**Calculated volume per atom and formation energy for crystals that contain cadmium**

The table gives volume per atom and formation energy of 14 crystals that contain cadmium. These are calculated values, obtained with rVV10 in the unnamed code. The calculations do not give the mean atomic mass. The formula fixes it.

| crystal | structure | mean atomic mass (u) | volume per atom (Å³) | formation energy (eV/atom) |
|---|---|---|---|---|
| CsLiCdF4 | P4/mmm | 46.9 | 19.86 | -2.436 |
| CdSn5O6 | Cmm2 | 66.8 | 18.13 | -1.351 |
| CdSn5O6 | Pm | 66.8 | 18.37 | -1.262 |
| CdSnO2 | Cmc2_1 | 65.8 | 15.86 | -1.246 |
| CdGe2SnO5 | P3m1 | 50.7 | 15.08 | -1.101 |
| CdPbO2 | P4mm | 87.9 | 18.55 | -1.023 |
| CdSn5S6 | Pm | 74.9 | 25.11 | -0.598 |
| Cd2SeS | P4/nmm | 84.0 | 22.59 | -0.555 |
| MgCd3Sn2S6 | P4mm | 65.9 | 25.71 | -0.493 |
| Cd6Sn2Te3Se5 | Pm | 105.6 | 27.02 | -0.404 |
| MgCd3Sn2Se6 | P4mm | 89.4 | 28.60 | -0.318 |
| CdPbSe2 | P-6m2 | 119.4 | 35.37 | -0.301 |
| CdSb4Te7 | P-3m1 | 124.4 | 33.29 | -0.151 |
| CdAgSb3 | I4mm | 117.1 | 27.23 | 0.171 |

Crystals with a larger volume per atom mostly have a higher formation energy as well. Compare CsLiCdF4 and CdGe2SnO5. Volume per atom: 19.86 Å³ and 15.08 Å³. Formation energy: -2.436 eV/atom and -1.101 eV/atom. So CsLiCdF4 has the larger volume per atom but the lower formation energy. The 5 crystals that contain oxygen have a mean formation energy of -1.197 eV/atom. The others average -0.565 eV/atom.